**Comparing crystals that contain titanium by density of states near the Fermi level, density, mean nearest-neighbour distance and formation energy**

None of the numbers below were measured. The density of states near the Fermi level, density, mean nearest-neighbour distance and formation energy of these 7 crystals that contain titanium were calculated with PBE in CP2K 2026.2.

```
crystal,structure,DOS within 0.2 eV of the Fermi level (states/eV per atom),density (g/cm³),mean nearest-neighbour distance (Å),formation energy (eV/atom)
Ti4Pd3Ir,P4/mmm,1.4,9.2,2.7231,-0.573
TiAlCo,P3m1,1.1,5.1,2.4852,-0.098
TiNbC,P3m1,1.0,6.2,2.1565,-0.581
Hf3TiN4,Cmmm,0.4,11.9,2.2313,-1.869
TiSiGe,Fdd2,0.4,5.4,2.5986,-0.431
ZrTiN2,P-6m2,0.3,6.3,2.2027,-1.662
Ca2TiTaO6,I4/m,0.3,5.6,2.0892,-3.046
```

Crystals with a higher density of states near the Fermi level tend to have a higher formation energy as well, though not in every case. Compare TiNbC with TiSiGe. TiNbC has a higher density of states near the Fermi level, 1.0 states/eV per atom against 0.4 states/eV per atom, and still its formation energy, at -0.581 eV/atom, is lower than that of TiSiGe, at -0.431 eV/atom.

Expect slightly low densities here, since PBE usually gives volumes a little larger than measured.